The table lists the distance to the site's neighbours, density of states near the Fermi level and change in volume per atom of 7 point defects in crystals that contain platinum. All values were calculated with HSE06 in the unnamed plane-wave code.

```
crystal  crystal structure                      defect  mean distance to neighbours (Å)  DOS within 0.4 eV of the Fermi level (states/eV per atom)  change in volume (%)
V3Pt                 Pm-3n                    16.7% Hf                             2.85                                                       0.71                   7.6
Pt2Si                P-62m                    16.7% Ge                             2.56                                                       0.17                   1.4
Mg2Pt               I4/mcm  Tl-doped, cell of 24 atoms                             2.85                                                       0.28                   0.8
CoPtO2                R-3m  Re-doped, cell of 28 atoms                             2.00                                                       0.10                   0.3
AlPt3               P4/mbm                      25% Zn                             2.69                                                       0.46                   0.2
In2Pt         antifluorite  Co-doped, cell of 24 atoms                             2.66                                                       0.37                  -1.4
PtSi                  Pnma                      25% Cu                             2.62                                                       0.23                  -2.1
```

The distance to the site's neighbours and the density of states near the Fermi level tend to rise together. There may be exceptions. The tendency does not hold for Tl-doped Mg2Pt and AlPt3 with 25% Zn. The distance to the site's neighbours of Tl-doped Mg2Pt is 2.85 Å, that of AlPt3 with 25% Zn is 2.69 Å. The density of states near the Fermi level of Tl-doped Mg2Pt is 0.28 states/eV per atom, that of AlPt3 with 25% Zn is 0.46 states/eV per atom, so it is lower for Tl-doped Mg2Pt.